### A table of crystals of space group P-3m1 that contain sulfur with their density of states near the Fermi level and lattice parameter a

In the table, 8 crystals of space group P-3m1 that contain sulfur appear with their density of states near the Fermi level and lattice parameter a. Each value was calculated with PBE+D3(BJ) in GPAW.

| crystal | DOS within 0.2 eV of the Fermi level (states/eV per atom) | a (Å) |
|---|---|---|
| LiMo3S6 | 0.56 | 3.204 |
| Nb2CS2 | 0.27 | 3.242 |
| LiTi3S6 | 0.36 | 3.367 |
| GeSeS | 0.20 | 3.499 |
| ZrTiSe2S2 | 0.16 | 3.542 |
| NbSn2S6 | 0.27 | 3.555 |
| SnSeS | 0.42 | 3.749 |
| In2SeS2 | 0.34 | 3.959 |

The density of states near the Fermi level was highest for LiMo3S6 and lowest for ZrTiSe2S2, with values of 0.56 states/eV per atom and 0.16 states/eV per atom. Knowing the density of states near the Fermi level of a crystal in this set did not tell us much about its lattice parameter a.